Computed Debye temperature and elastic constant C11 of selected crystals that contain zinc

For 13 crystals that contain zinc, Debye temperature and elastic constant C11 were computed at the Stillinger-Weber level using LAMMPS and are summarized in the table.

| crystal | elastic Debye temperature (K) | C11 (GPa) |
|---|---|---|
| ZnCdTe2 (R3m) | 198.9 | 83.7 |
| Zn3Hg3TeS5 (P3m1) | 250.6 | 139.4 |
| ZnSe (zinc blende) | 265.7 | 92.6 |
| Zn5CdTe3Se3 (P3m1) | 251.1 | 113.3 |
| Zn6Te5Se (P3m1) | 225.9 | 91.9 |
| Zn4HgS5 (R3m) | 267.4 | 111.8 |
| ZnCd2Te3 (I-4m2) | 193.5 | 78.6 |
| Zn2HgS3 (I-4m2) | 239.9 | 117.9 |
| Zn4TeSe3 (P-43m) | 284.6 | 106.4 |
| ZnHgSe2 (P-4m2) | 202.5 | 97.6 |
| ZnCd4Te4Se (I-4m2) | 202.4 | 79.6 |
| ZnS (zinc blende) | 286.8 | 104.5 |
| Zn4TeSeS2 (I-42m) | 314.8 | 118.0 |

The data show a general trend of Debye temperature rising with elastic constant C11. For Zn3Hg3TeS5 and ZnS the trend does not hold: Zn3Hg3TeS5 has the higher elastic constant C11 (139.4 GPa, 104.5 GPa for ZnS), and its Debye temperature of 250.6 K is lower than the 286.8 K of ZnS. The Debye temperature of Zn4TeSeS2, 314.8 K, is the maximum of the set. The minimum, 193.5 K, belongs to ZnCd2Te3.